# Table: maximum shift of a host atom, gap between filled and empty levels and outward shift of the neighbours for oxygen vacancies

For 18 oxygen vacancies, the maximum shift of a host atom, gap between filled and empty levels and outward shift of the neighbours were computed with r2SCAN in the unnamed code. The table shows them.

| crystal | crystal structure | defect | max. shift of a host atom (Å) | gap between filled and empty levels (eV) | mean outward shift of neighbours (Å) |
|---|---|---|---|---|---|
| KBa4Sb3O | I4/mcm | O vacancy, cell of 35 atoms | 0.335 | 0.000 | 0.3 |
| Ba3SrMo4O16 | P1 | O vacancy (site 2 of 16), cell of 23 atoms | 0.252 | 1.572 | 0.1 |
| LaYO3 | R32 | O vacancy (site 1 of 2), cell of 39 atoms | 0.065 | 0.993 | 0.0 |
| Zn3AlInO6 | R3m | O vacancy (site 4 of 6), cell of 32 atoms | 0.025 | 0.520 | 0.0 |
| MgSb2O6 | P4_2/mnm | O vacancy (site 1 of 2), cell of 35 atoms | 0.244 | 1.414 | 0.0 |
| NbAlO4 | C2/m | O vacancy (site 1 of 4), cell of 35 atoms | 0.143 | 1.499 | 0.0 |
| SiGe3O8 | P2/m | O vacancy (site 4 of 4), cell of 47 atoms | 0.161 | 2.809 | 0.0 |
| In2O3 | Pbcn | O vacancy (site 1 of 2), cell of 39 atoms | 0.180 | 1.238 | 0.0 |
| SnSiO4 | P-42_1m | O vacancy (next to 2 Si and 1 Sn), cell of 23 atoms | 0.567 | 2.395 | 0.0 |
| Zr3GeO8 | I-42m | O vacancy (3-fold site), cell of 47 atoms | 0.137 | 1.486 | 0.0 |
| Mg5Zn2O7 | C2/m | O vacancy (next to 4 Mg and 2 Zn), cell of 55 atoms | 0.384 | 2.865 | 0.0 |
| Si6GeSnO16 | C2 | O vacancy (site 4 of 8), cell of 23 atoms | 0.492 | 5.179 | -0.1 |
| SnO2 | P4_2/mnm | O vacancy, cell of 23 atoms | 0.076 | 1.520 | -0.1 |
| Hf2GeSnO8 | Immm | O vacancy (next to 2 Hf and 1 Sn), cell of 35 atoms | 0.537 | 2.193 | -0.1 |
| Mg2ZnCdO4 | P4/mmm | O vacancy (next to 2 Cd and 4 Mg), cell of 31 atoms | 0.650 | 1.740 | -0.1 |
| Si3GeO8 | Cmmm | O vacancy (site 3 of 3), cell of 23 atoms | 0.658 | 4.163 | -0.2 |
| BaSnP2O8 | C2/m | O vacancy (site 2 of 3), cell of 35 atoms | 0.311 | 4.106 | -0.3 |
| BaO2 | Pnma | O vacancy (site 2 of 2), cell of 23 atoms | 0.303 | 3.850 | -0.3 |

The O vacancy in Si6GeSnO16 has the largest gap between filled and empty levels in the table (5.179 eV). The smallest gap between filled and empty levels belongs to the O vacancy in KBa4Sb3O (0.000 eV). Crystals with a larger outward shift of the neighbours mostly have a smaller gap between filled and empty levels, though not without exceptions. The O vacancy in Mg5Zn2O7 and the O vacancy in SnO2 go against this. The outward shift of the neighbours of the O vacancy in Mg5Zn2O7 is larger (0.0 Å against -0.1 Å), but its gap between filled and empty levels is larger (2.865 eV against 1.520 eV). The mean gap between filled and empty levels is 3.637 eV for the 4 crystals that contain silicon and 1.785 eV for the remainder.